Band gaps computed for crystals of 5 elements

Calculated values of band gaps for 14 crystals of 5 elements follow. Method: PBEsol, program: ABINIT 10.8.3. Mean atomic mass comes from the formula, not from the calculations.

| crystal | band gap (eV) | mean atomic mass (u) |
|---|---|---|
| GaIn4Sb3AsP (Cm) | 0.00 | 100.02 |
| AlGa2InSb3P (Pm) | 0.00 | 84.69 |
| BaSrHfPbO6 (Pmmm) | 1.65 | 70.66 |
| AlGa6InAs4P4 (P1) | 0.96 | 61.48 |
| KSrHfBiO6 (F-43m) | 1.46 | 61.02 |
| BaSrZrHfO6 (P4/nmm) | 3.37 | 59.07 |
| BaSrTiPbO6 (Cm) | 1.62 | 57.60 |
| HfTiTaNbB8 (Pmmm) | 0.00 | 48.89 |
| SrCaTaGaO6 (I-4) | 4.24 | 47.44 |
| ZrHfTiSnO8 (C222) | 3.11 | 47.02 |
| ZrHfSiGeO8 (I-4) | 4.32 | 41.54 |
| Lu2TaNbSi4O16 (P-4m2) | 2.87 | 41.34 |
| K3NaTeSeO6 (P3) | 3.83 | 36.90 |
| NaAlH2CO5 (Imma) | 5.15 | 14.40 |

The 10 crystals that contain oxygen have a mean band gap of 3.16 eV, the others one of 0.24 eV. The mean atomic mass and the band gap tend to move in opposite directions across the table.

Compare BaSrHfPbO6 with HfTiTaNbB8: mean atomic mass 70.66 u and 48.89 u, band gap 1.65 eV and 0.00 eV. Here the higher mean atomic mass comes with the larger band gap. Likewise, SrCaTaGaO6 has a higher mean atomic mass than Lu2TaNbSi4O16, with 47.44 u against 41.34 u, but a larger band gap, with 4.24 eV against 2.87 eV.